# Computed Fermi velocity and volume per atom for crystals that contain tungsten

Using MS2 in VASP, we calculated the Fermi velocity and volume per atom of 14 crystals that contain tungsten, and the results are collected in the table below.

| crystal | mean Fermi velocity (×10⁵ m/s) | volume per atom (Å³) |
|---|---|---|
| WB2 (P6/mmm) | 7.1 | 8.74 |
| TiWCN (R3m) | 6.5 | 10.01 |
| WN (WC type) | 7.4 | 10.06 |
| CuW (P4/nmm) | 4.2 | 13.65 |
| WSi (CsCl type) | 4.7 | 13.85 |
| Ir3W (Cu3Au type) | 4.8 | 14.21 |
| TiRh2W (P4/mmm) | 4.4 | 14.41 |
| WGe2 (I4/mmm) | 4.6 | 14.85 |
| WAs (I4_1md) | 4.2 | 15.86 |
| TaW2Mo (P4/mmm) | 8.0 | 15.95 |
| TiTaW2 (P4/mmm) | 4.9 | 16.01 |
| TaNbW2 (P4/mmm) | 7.0 | 16.51 |
| NbW (Cmmm) | 7.5 | 16.55 |
| WAs2 (I4/mmm) | 5.1 | 17.75 |

Although WN and NbW barely differ in Fermi velocity (7.4 ×10⁵ m/s and 7.5 ×10⁵ m/s), their volume per atom is clearly different (10.06 Å³ and 16.55 Å³). In this table, the volume per atom does not rise or fall in any consistent way with the Fermi velocity.